## Results for crystals that contain zinc: volume per atom and minimum direct gap

For 8 crystals that contain zinc, the table gives the volume per atom and minimum direct gap. These are calculated values, obtained with TPSS in VASP 6.6.1.

| crystal | volume per atom (Å³) | minimum direct gap (eV) |
|---|---|---|
| ZnSiN2 (P3m1) | 10.62 | 0.7 |
| ZnSO4 (I-4) | 16.09 | 5.3 |
| Sr2ZnN2 (I4/mmm) | 19.19 | 0.8 |
| ZnS (wurtzite) | 20.04 | 2.3 |
| MgZnS2 (P-4m2) | 21.33 | 2.8 |
| Ba2ZnN2 (I4/mmm) | 22.55 | 0.6 |
| Zn3Cd4S7 (Imm2) | 23.19 | 1.4 |
| Zn3Cd4Se7 (Imm2) | 26.63 | 0.8 |

The minimum direct gap spans from 0.6 eV for Ba2ZnN2 to 5.3 eV for ZnSO4. Knowing the minimum direct gap of a crystal here tells you little about its volume per atom.